Shear modulus, density and transverse speed of sound of crystals that contain silicon from calculation

The following table gives shear modulus, density and transverse speed of sound for 12 crystals that contain silicon. The values were obtained with r2SCAN, as implemented in the unnamed plane-wave code.

```
crystal,structure,shear modulus (GPa),density (g/cm³),transverse speed of sound (km/s)
SrCdSi,P-6m2,30.9,4.664,2.6
NbWSi4,C2/m,172.4,7.693,4.7
WSi2,P6_422,165.9,9.960,4.1
NiSi,Pmmn,78.9,6.367,3.5
AlRu2Si,P4/mmm,135.2,8.398,4.0
MgZnSi2Sb2As2,C2,32.2,4.389,2.7
ZnAlGaSiAs4,I-4,47.2,4.592,3.2
ZrSi2,Cmcm,99.2,4.870,4.5
Nb2SiC,P4/mmm,119.0,6.644,4.2
TaWSi2Ge2,P4/mmm,161.1,10.659,3.9
V3Si,Pm-3n,42.4,5.872,2.7
ZnFe2Co4Si,P4/mmm,110.5,8.299,3.6
```

The shear modulus and the density tend to rise together: a higher shear modulus usually comes with a higher density. NbWSi4 does not follow this tendency: its shear modulus is higher than that of AlRu2Si (172.4 GPa compared with 135.2 GPa), yet its density is lower (7.693 g/cm³ compared with 8.398 g/cm³).

The 3 crystals that contain tungsten have a mean density of 9.437 g/cm³. For the others, the mean is 6.011 g/cm³. The highest density belongs to TaWSi2Ge2 (10.659 g/cm³). The lowest belongs to MgZnSi2Sb2As2 (4.389 g/cm³).